Calculated mean nearest-neighbour distance and density for crystals of space group P2_12_12_1

We used SevenNet with SevenNet-l3i5+D3(BJ) to calculate the mean nearest-neighbour distance and density of 8 crystals of space group P2_12_12_1, and the table summarizes what came out. The mean atomic mass is not a result of the calculations but follows directly from the formula.

```
crystal,mean atomic mass (u),mean nearest-neighbour distance (Å),density (g/cm³)
Na2PbO2,57,2.226,5.7
Ba3B2As4,81,2.341,4.4
Na2SnO2,39,2.158,4.0
TeH2O4,28,1.338,4.0
Na2GeO2,30,2.041,3.4
H2SeO4,21,1.270,3.0
H8Se3C16,16,1.269,2.4
H8C16S3,11,1.251,1.7
```

The largest mean nearest-neighbour distance in the table belongs to Ba3B2As4, at 2.341 Å, while H8C16S3 has the smallest, at 1.251 Å. In this table the order by mean atomic mass matches the order by mean nearest-neighbour distance exactly. Going down the group in the series Na2GeO2 2.041 Å, Na2SnO2 2.158 Å, Na2PbO2 2.226 Å, the mean nearest-neighbour distance rises at every step.